This table holds calculated values of band gap and ionisation energy for 6 films that contain silicon. The calculations used vdW-DF-C09 and were run in SIESTA 5.4.2. Structures used here come from earlier relaxations with PBEsol.

| crystal | crystal structure | film | band gap (eV) | ionisation energy (eV) |
|---|---|---|---|---|
| Mg2Si2SeO5(100) | – | 12 Å, Se at the surface | 0.835 | 4.16 |
| ZnSiBiAs(11-20) | R3m | 4.2 Å | 0.780 | 4.87 |
| Si3N4(0001) | P6_3/m | 4.4 Å | 1.192 | 5.88 |
| Mg2Si2SO5(100) | – | 12 Å, S at the surface | 2.525 | 5.91 |
| MgSiO3(100) | – | 12 Å, O at the surface | 4.529 | 7.82 |
| SiGeO4(100) | P-42_1m | 4.3 Å | 3.041 | 8.64 |

Of all entries, MgSiO3(100) has the largest band gap, 4.529 eV, and ZnSiBiAs(11-20) the smallest, 0.780 eV. In most pairs of crystals, the one with the higher ionisation energy also has the larger band gap. Compare ZnSiBiAs(11-20) and Mg2Si2SeO5(100): the ionisation energy is 4.87 eV for ZnSiBiAs(11-20) and 4.16 eV for Mg2Si2SeO5(100), while the band gap is 0.780 eV and 0.835 eV. Against the tendency, the band gap of ZnSiBiAs(11-20) is smaller.